The table that follows gathers 12 films with (11-20) faces that contain palladium together with their work function and maximum atomic spin moment. The values are not measured but calculated, with PBEsol as implemented in Quantum ESPRESSO.

| crystal | crystal structure | film | work function (eV) | max. spin moment of an atom (μB) |
|---|---|---|---|---|
| FeCo3Pd2(11-20) | – | 8 Å, Fe at the surface | 4.16 | 3.03 |
| FePd(11-20) | R-3m | 5.3 Å | 4.52 | 3.02 |
| CoPd(11-20) | R-3m | 9.2 Å | 4.53 | 2.06 |
| Co3CuPd2(11-20) | – | 8 Å, Cu at the surface | 4.58 | 1.95 |
| Co3Ag2Pd(11-20) | – | 8 Å, Pd at the surface | 4.61 | 1.96 |
| CoNiPd(11-20) | P3m1 | 6.5 Å | 4.65 | 2.03 |
| CoPdO2(11-20) | R-3m | 7.0 Å | 4.68 | 1.43 |
| Ni2Pd(11-20) | P-3m1 | 5.2 Å | 4.72 | 0.89 |
| NiPd(11-20) | R-3m | 4.0 Å | 4.76 | 0.96 |
| NiAu3Pd2(11-20) | – | 8 Å, Ni at the surface | 4.94 | 0.89 |
| Ni2Au5Pd3(11-20) | – | 7 Å, Ni at the surface | 5.05 | 0.86 |
| Co3Pd2Pt(11-20) | – | 8 Å, Pt at the surface | 5.09 | 2.05 |

The largest maximum atomic spin moment in the table belongs to FeCo3Pd2(11-20) and the smallest to Ni2Au5Pd3(11-20). On the whole, crystals with a larger work function have a smaller maximum atomic spin moment, although there are exceptions.

A counterexample: Co3Pd2Pt(11-20) (work function 5.09 eV, maximum atomic spin moment 2.05 μB) and CoPdO2(11-20) (work function 4.68 eV, maximum atomic spin moment 1.43 μB). The work function of Co3Pd2Pt(11-20) is larger, yet its maximum atomic spin moment is larger. Likewise, CoNiPd(11-20) has a larger work function than Co3CuPd2(11-20), at 4.65 eV against 4.58 eV, while its maximum atomic spin moment of 2.03 μB is nonetheless larger than the value of 1.95 μB for Co3CuPd2(11-20).